For 10 crystals that contain oxygen, the effective hole mass and band gap given here come from PBEsol calculations run in SIESTA. Structures used here come from an earlier relaxation with r2SCAN. The mean atomic mass needs no calculation of the crystal and is derived from the formula alone.

\begin{tabular}{lrrr}
\hline
crystal & mean atomic mass (u) & hole mass (mₑ) & band gap (eV) \\
\hline
Mg6ZnO7 (R-3m) & 23.1 & 1.58 & 3.564 \\
ZrTiO4 (Pmmm) & 33.8 & 2.11 & 1.847 \\
Li4Nb4SO7 (Cm) & 34.0 & 0.70 & 1.345 \\
ZrSiGe2O6 (Pmm2) & 36.1 & 0.60 & 1.597 \\
LaLuAl2O6 (P4/mmm) & 46.4 & 0.85 & 3.147 \\
Sr2SnO4 (I4/mmm) & 51.1 & 1.32 & 2.640 \\
ZrHf2TiO8 (Pmm2) & 52.0 & 1.62 & 2.688 \\
ZrHf2TiO8 (I-42m) & 52.0 & 1.54 & 3.341 \\
HfAl2PbO6 (R32) & 53.6 & 1.27 & 2.412 \\
Ta3VO10 (Pm) & 53.8 & 2.29 & 1.390 \\
\hline
\end{tabular}

No clear link between effective hole mass and band gap appears among these crystals. The band gaps span 1.345 eV (Li4Nb4SO7) to 3.564 eV (Mg6ZnO7).

These results do not tell whether each crystal can be prepared, and some of the structures exist only on paper.